The following table holds the density and minimum direct gap of 7 crystals of space group Pm. The values come from calculations in GPAW with PBEsol. The calculations do not determine the mean atomic mass, which the formula gives.

```
crystal      density (g/cm³)  minimum direct gap (eV)  mean atomic mass (u)
HfTi2Pb3O9              8.80                     2.16                 69.32
V3Al3N8                 3.40                     0.90                 24.70
Mg2Sn2SeS3              4.45                     0.58                 57.65
Si9Ge7                  3.71                     0.52                 47.57
Si11Ge5                 3.33                     0.46                 42.01
ZnCd3Te2Se2             5.77                     0.38                101.97
Cd4TeSeS2               5.42                     0.23                 90.04
```

The density is highest for HfTi2Pb3O9, at 8.80 g/cm³, and lowest for Si11Ge5, at 3.33 g/cm³. The mean atomic mass and the density tend to rise together: where the mean atomic mass is higher, the density is mostly higher as well. Compared with V3Al3N8, Si11Ge5 has a higher mean atomic mass (42.01 u against 24.70 u) but a density that is lower (3.33 g/cm³ against 3.40 g/cm³). This pair runs against the tendency.